### Density of states near the Fermi level and defect formation energy of aluminium vacancies

The values of density of states near the Fermi level and defect formation energy below were calculated, not measured. They cover 10 aluminium vacancies and were obtained with r2SCAN in the unnamed plane-wave code.

| crystal | crystal structure | defect | DOS within 0.4 eV of the Fermi level (states/eV per atom) | defect formation energy (eV) |
|---|---|---|---|---|
| Al13Os4 | C2/m | Al vacancy (site 2 of 7), cell of 33 atoms | 0.259 | 0.589 |
| AlCu | C2/m | Al vacancy (next to 6 Al and 6 Cu), cell of 29 atoms | 0.226 | 0.741 |
| AlGaSbP | R3m | Al vacancy, −2.25% biaxial strain in the (0001) plane, cell of 27 atoms | 0.136 | 1.292 |
| AlP | NiAs type | Al vacancy, cell of 71 atoms | 0.239 | 1.828 |
| Al10WMo | P312 | Al vacancy (site 2 of 5), cell of 35 atoms | 0.250 | 2.117 |
| ZrAl3 | I4/mmm | Al vacancy (site 2 of 3), cell of 39 atoms | 0.295 | 2.507 |
| TiNbAl6 | C2/m | Al vacancy (next to 8 Al, 3 Nb and 1 Ti), cell of 23 atoms | 0.467 | 2.993 |
| Nb3AlC2 | P6_3/mmc | Al vacancy, cell of 47 atoms | 0.338 | 3.252 |
| Al2Mo | P4/mmm | Al vacancy, +0.75% biaxial strain in the (001) plane, cell of 47 atoms | 0.465 | 3.458 |
| ThAl4C4 | I4/m | Al vacancy, cell of 26 atoms | 0.384 | 6.252 |

Crystals with a higher density of states near the Fermi level mostly have a higher defect formation energy as well. One exception involves the Al vacancy in Al13Os4 and the Al vacancy in AlGaSbP. Of the two, the Al vacancy in Al13Os4 has the higher density of states near the Fermi level, 0.259 states/eV per atom to 0.136 states/eV per atom. Its defect formation energy, at 0.589 eV, is lower than the 1.292 eV of the Al vacancy in AlGaSbP.

The defects are neutral. Their energies are for atoms exchanged with the pure elements.